**Crystals that contain magnesium: band gaps**

The 20 crystals that contain magnesium in the table are listed with their band gaps. These were obtained from calculations with HSEsol in VASP. Before these calculations, the structures were relaxed with PBEsol. Mean atomic masses are obtained from the formulas, independently of any calculation.

```
crystal                band gap (eV)  mean atomic mass (u)
MgF2 (Pa-3)                     9.18                 20.77
MgCO3 (R-3c)                    7.02                 16.86
Mg2SiO4 (spinel)                6.83                 20.10
MgO (rock salt)                 6.41                 20.15
BaLi2MgAs2O8 (P-3)              5.68                 32.38
MgMoO4 (Cmcm)                   5.38                 30.71
MgTiBi2O6 (R-3)                 3.74                 58.61
Mg6Se5S (P3m1)                  3.62                 47.73
MgSe (wurtzite)                 3.53                 51.64
MgZn3S4 (P3m1)                  3.48                 43.59
Mg2SiSnN4 (Pc)                  3.23                 31.43
MgTe (P6_3mc)                   3.15                 75.95
Mg4TeSe3 (Cm)                   2.83                 57.72
Mg2TeSe (Pmn2_1)                2.73                 63.80
MgZnCd2Te4 (Cm)                 1.89                103.11
CaMg2As2 (P-3m1)                1.82                 47.71
YbMg2Sb2 (P-3m1)                1.13                 93.04
Mg2ZnHgTe2S2 (Cm)               0.99                 79.24
BaMgGe (half-Heusler)           0.50                 78.09
MgCdAsCl (P-6m2)                0.49                 61.77
```

In the table, MgF2 has the largest band gap, at 9.18 eV, and MgCdAsCl has the smallest band gap, at 0.49 eV. A larger band gap generally goes with a lower mean atomic mass. An exception: MgZnCd2Te4, with a larger band gap than MgCdAsCl (1.89 eV against 0.49 eV), has a mean atomic mass of 103.11 u, which is higher than the 61.77 u of MgCdAsCl.